We calculated the electronic permittivity and formation energy of 6 crystals of space group P-3m1 with PBE in VASP. The results are collected in the table below.

| crystal | electronic relative permittivity | formation energy (eV/atom) |
|---|---|---|
| LaYO3 | 4.6 | −3.47 |
| Y2SO2 | 5.1 | −3.22 |
| LaScAl2O6 | 4.2 | −3.11 |
| ScAl2InO6 | 4.0 | −2.77 |
| KTlI2 | 3.8 | −1.17 |
| Al2InN3 | 6.7 | −0.58 |

Al2InN3 has the highest formation energy, −0.58 eV/atom. LaYO3 has the lowest, −3.47 eV/atom. For these crystals, the electronic permittivity and the formation energy are not related in any obvious way.